Crystals that contain indium and their transverse speed of sound, longitudinal speed of sound, volume per atom and band gap

The table below lists transverse speed of sound, longitudinal speed of sound, volume per atom and band gap for 12 crystals that contain indium, all calculated at the vdW-DF-C09 level with SIESTA 5.4.2.

| crystal | transverse speed of sound (km/s) | longitudinal speed of sound (km/s) | volume per atom (Å³) | band gap (eV) |
|---|---|---|---|---|
| In2Te5 (I4/m) | 1.5 | 2.693 | 33.598 | 0.68 |
| Ba3Al2In2 (Immm) | 1.5 | 3.086 | 35.321 | 0.00 |
| GaInTe5 (I-4) | 1.6 | 2.850 | 32.150 | 0.70 |
| In3AgSb2Te2 (P-4m2) | 1.7 | 3.383 | 34.653 | 0.00 |
| In4CuAg (I422) | 1.7 | 3.506 | 20.790 | 0.00 |
| SrInSn (P6_3/mmc) | 1.9 | 3.378 | 30.619 | 0.00 |
| Ga2InSbAs2 (P3m1) | 2.3 | 4.106 | 27.266 | 0.00 |
| In2PN (P-4m2) | 2.4 | 4.814 | 20.582 | 0.00 |
| InP (wurtzite) | 2.5 | 4.722 | 26.041 | 0.56 |
| InBSbP (R3m) | 2.9 | 5.037 | 22.118 | 0.55 |
| InAlN2 (P-4m2) | 3.6 | 6.785 | 12.990 | 1.18 |
| ScAlIn2O6 (R3) | 3.6 | 6.935 | 11.494 | 2.48 |

- As a rule, a higher longitudinal speed of sound goes along with a higher transverse speed of sound in this table.
- The trend does not hold for In4CuAg and SrInSn. Although In4CuAg has the higher longitudinal speed of sound (3.506 km/s against 3.378 km/s), its transverse speed of sound is lower: 1.7 km/s against 1.9 km/s.
- The 3 crystals that contain tellurium have a mean transverse speed of sound of 1.6 km/s, and the others one of 2.5 km/s.